# Crystals that contain oxygen: density and net spin moment per atom

The table lists the density and net spin moment per atom of 11 crystals that contain oxygen, calculated with r2SCAN in the unnamed code. Mean atomic mass is determined by the formula and was not computed.

```
crystal,structure,mean atomic mass (u),density (g/cm³),net moment per atom (μB)
Ti3VO8,P2/m,26.9,4.3,0.08
ScCrFeCoO6,R3,30.8,5.2,0.80
Co2NiO4,spinel,34.4,6.2,0.29
Co2As2O7,C2/m,34.5,4.8,0.55
Mn2NiO3,P-3m1,36.1,5.9,0.00
MnZn5O6,Cm,39.8,5.5,0.42
BaYFe2O5,P4/mmm,46.4,6.1,0.98
MnPdO2,R-3m,48.3,7.0,0.95
BaCaInRuO6,F-43m,48.9,6.1,0.30
Co2PtO4,Imma,53.8,8.1,0.86
Ba2TlRuO6,Fm-3m,67.6,7.7,0.30
```

Crystals with a higher mean atomic mass tend to have a higher density. MnZn5O6 deviates from this trend: its mean atomic mass (39.8 u) exceeds that of Co2NiO4 (34.4 u), yet its density (5.5 g/cm³) is lower than that of Co2NiO4 (6.2 g/cm³).

Density is the mean atomic mass divided by the volume per atom. For MnZn5O6 the volume per atom is 12.049 Å³, against 9.187 Å³ for Co2NiO4, which makes MnZn5O6 less dense despite its heavier atoms. The density of Co2PtO4, 8.1 g/cm³, is the maximum of the set. The minimum, 4.3 g/cm³, belongs to Ti3VO8. Whether each of these crystals can be made is not addressed by calculations of this kind, and some exist only in computation.